## A table of defect formation energy and maximum shift of a host atom for point defects in crystals that contain niobium

Below are 15 point defects in crystals that contain niobium with their defect formation energy and maximum shift of a host atom, each calculated with PET-MAD-S 1.6 using UPET.

| crystal | crystal structure | defect | defect formation energy (eV) | max. shift of a host atom (Å) |
|---|---|---|---|---|
| Nb3CN2 | Amm2 | N-on-C antisite, cell of 30 atoms | -1.95 | 0.02 |
| Nb5Si3 | P6_3/mcm | H interstitial, cell of 33 atoms | -0.53 | 0.05 |
| TaNbN2 | P-6m2 | Nb-on-Ta antisite, cell of 48 atoms | -0.13 | 0.02 |
| TaNbC2 | P-6m2 | Ta-on-Nb antisite, cell of 32 atoms | -0.11 | 0.01 |
| HfNb3N4 | Imm2 | Nb-on-Hf antisite, cell of 32 atoms | 1.29 | 0.02 |
| ZrTiNbN3 | I4mm | Nb-on-Ti antisite, −1% biaxial strain in the (001) plane, cell of 30 atoms | 1.42 | 0.16 |
| Nb4PC2S | P-6m2 | C vacancy, +2.4% biaxial strain in the (0001) plane, cell of 31 atoms | 1.50 | 0.06 |
| CaNbPd6 | P4/mmm | Ca vacancy, cell of 31 atoms | 3.01 | 0.17 |
| Ta2NbN3 | Pmc2_1 | Nb vacancy, cell of 23 atoms | 3.87 | 0.17 |
| TaNb3C4 | Pm-3m | Nb vacancy, cell of 31 atoms | 4.01 | 0.05 |
| Ti2NbAlC2 | P3m1 | Nb vacancy (3-fold site), cell of 47 atoms | 4.39 | 0.08 |
| TaNbP2 | Pc | Ta-on-P antisite (site 2 of 2), cell of 32 atoms | 5.31 | 0.29 |
| NbC | rock salt | C interstitial, cell of 33 atoms | 5.47 | 0.52 |
| NbP | I4_1md | Nb interstitial, cell of 37 atoms | 8.29 | 0.43 |
| TaNbN | Cm | Ta interstitial, cell of 28 atoms | 8.48 | 0.62 |

The defect formation energy is highest for the Ta interstitial in TaNbN, with 8.48 eV, and lowest for the N-on-C antisite in Nb3CN2, with -1.95 eV. On the whole, a higher defect formation energy goes with a larger maximum shift of a host atom, but not in every case. One exception is the Nb vacancy in TaNb3C4, with a defect formation energy of 4.01 eV and a maximum shift of a host atom of 0.05 Å, compared with the Nb-on-Ti antisite in ZrTiNbN3, with a defect formation energy of 1.42 eV and a maximum shift of a host atom of 0.16 Å. Its defect formation energy is higher, but its maximum shift of a host atom is smaller.

The defect energies are for neutral defects, with atoms exchanged with the pure elements.